Below are the volume per atom and formation energy of 10 crystals of four elements. All values were calculated with PBE in VASP 6.6.1.

```
crystal                volume per atom (Å³)  formation energy (eV/atom)
Pd2Pt2Si3Ge (Pm)                      15.62                       -0.56
GaIn2BBi4 (P3m1)                      33.46                        0.37
ZrGe2SnO8 (P-1)                       10.38                       -1.94
Ti4Ni4Si3Ge (Pm)                      13.43                       -0.80
AlInCu2Au2 (P-6m2)                    16.21                       -0.08
K3AgSe2O8 (P-3m1)                     17.25                       -1.16
Sc4AlInOs2 (Pmmm)                     18.88                       -0.51
IrRuMo2O8 (Cmmm)                      11.09                       -1.42
VCrPd3Bi4 (P6_3/mmc)                  21.44                       -0.05
SrMn3Ni6P5 (P6_3/mmc)                 13.13                       -0.60
```

On the whole, the formation energy rose with the volume per atom, though not in every case. This did not hold for K3AgSe2O8 and Pd2Pt2Si3Ge. K3AgSe2O8 had a larger volume per atom (17.25 Å³, against 15.62 Å³ for Pd2Pt2Si3Ge), and yet its formation energy was lower: -1.16 eV/atom against -0.56 eV/atom. Of all entries, the volume per atom was largest for GaIn2BBi4 (33.46 Å³) and smallest for ZrGe2SnO8 (10.38 Å³).